This page collects calculated formation energy and Fermi velocity for 8 crystals that contain carbon. The calculations were carried out in GPAW at the revPBE level.

```
crystal  structure  formation energy (eV/atom)  mean Fermi velocity (×10⁵ m/s)
GePb2C         R3m                        0.94                             5.4
ScC2        P6/mmm                        0.39                             6.3
Si2GeC         R3m                        0.38                             5.9
VWC2          Pmm2                       -0.13                             2.8
NbVC2        P-6m2                       -0.40                             3.9
TaMoCN        P3m1                       -0.40                             3.1
TaC      rock salt                       -0.65                             9.4
HfTaCN        P3m1                       -0.98                             4.8
```

In this table, Fermi velocity and formation energy do not appear to be related in any clear way.